### Maximum atomic spin moment and formation energy for a set of crystals of four elements

The table lists maximum atomic spin moment and formation energy for 13 crystals of four elements, calculated with PBE+U in VASP 6.6.1. Unlike the other columns, the mean atomic mass is fixed by the formula alone.

```
crystal	structure	max. spin moment of an atom (μB)	formation energy (eV/atom)	mean atomic mass (u)
SrFe2As2O8	R-3	3.8	-1.892	36.70
Sr2MnBiO6	Fm-3m	3.6	-2.301	53.52
Na4CoCuF8	I4/mcm	2.8	-2.537	26.17
Ba3Cr2MoO9	P6_3/mmc	2.9	-2.740	50.39
Ca3NiRhO6	R-3c	1.8	-2.377	34.35
CdCo2As2O8	Fddd	2.7	-1.545	39.09
SrYV2O6	Pmn2_1	1.5	-3.074	37.44
K4MnZn3F12	R-3m	4.7	-2.857	31.77
Rb2CrW3O12	C2/m	2.1	-2.250	53.69
MnFe2Cu6F18	P321	4.7	-2.117	32.96
NaCo2BiO4	P4/nmm	2.6	-1.419	51.73
ZnCr3NiO8	Cmc2_1	2.3	-1.831	31.39
V3BiO4F6	I4/mmm	1.9	-2.583	38.56
```

For Sr2MnBiO6, the mean atomic mass is 53.52 u and the maximum atomic spin moment is 3.6 μB. For Rb2CrW3O12, they are 53.69 u and 2.1 μB. The mean atomic masses nearly agree, while the maximum atomic spin moments do not. No pattern connecting mean atomic mass and maximum atomic spin moment emerges from this table.